## Substitution energy, distance to the site's neighbours and change in volume per atom of indium-doped crystals

Here are the substitution energy, distance to the site's neighbours and change in volume per atom for 9 indium-doped crystals. All values were calculated with PBE, using VASP.

```json
[
  {"crystal": "Au", "crystal structure": "hcp", "defect": "In-doped, cell of 36 atoms", "substitution energy (eV)": -0.39, "mean distance to neighbours (Å)": 2.9570, "change in volume (%)": 0.52},
  {"crystal": "Si7Ge2C3", "crystal structure": "Cm", "defect": "In-doped, cell of 36 atoms", "substitution energy (eV)": 1.32, "mean distance to neighbours (Å)": 2.5144, "change in volume (%)": 0.98},
  {"crystal": "NaAu2", "crystal structure": "cubic Laves", "defect": "In-doped, cell of 24 atoms", "substitution energy (eV)": 0.10, "mean distance to neighbours (Å)": 2.8011, "change in volume (%)": 1.17},
  {"crystal": "TiZn", "crystal structure": "CsCl type", "defect": "In-doped, cell of 32 atoms", "substitution energy (eV)": 1.01, "mean distance to neighbours (Å)": 2.7969, "change in volume (%)": 1.21},
  {"crystal": "Al4AsP3", "crystal structure": "R3m", "defect": "In-doped, cell of 32 atoms", "substitution energy (eV)": 0.87, "mean distance to neighbours (Å)": 2.5357, "change in volume (%)": 1.45},
  {"crystal": "Mg2Cd4SeS5", "crystal structure": "P3m1", "defect": "In-doped, cell of 36 atoms", "substitution energy (eV)": 2.36, "mean distance to neighbours (Å)": 2.7166, "change in volume (%)": 1.66},
  {"crystal": "WSi2", "crystal structure": "I4/mmm", "defect": "In-doped, cell of 27 atoms", "substitution energy (eV)": 2.46, "mean distance to neighbours (Å)": 2.7199, "change in volume (%)": 2.56},
  {"crystal": "AlCuSi2N4", "crystal structure": "I-4", "defect": "In-doped, cell of 32 atoms", "substitution energy (eV)": 3.43, "mean distance to neighbours (Å)": 2.1188, "change in volume (%)": 2.85},
  {"crystal": "Mg2Al3GaO8", "crystal structure": "C2/m", "defect": "In-doped, cell of 28 atoms", "substitution energy (eV)": 5.85, "mean distance to neighbours (Å)": 2.1735, "change in volume (%)": 5.04}
]
```

- On the whole, the substitution energy tends to be higher where the change in volume per atom is larger.
- This does not hold for In-doped Al4AsP3 and In-doped Si7Ge2C3. Although In-doped Al4AsP3 has a larger change in volume per atom, 1.45 % against 0.98 %, its substitution energy of 0.87 eV is lower than the 1.32 eV of In-doped Si7Ge2C3.
- For the 3 crystals that contain aluminium, the average substitution energy is 3.38 eV. For all the others it is 1.14 eV.
- In-doped Mg2Al3GaO8 has the highest substitution energy in the table, 5.85 eV, and In-doped Au the lowest, -0.39 eV.

All defects here are neutral. Their energies refer to atoms exchanged with the pure elements.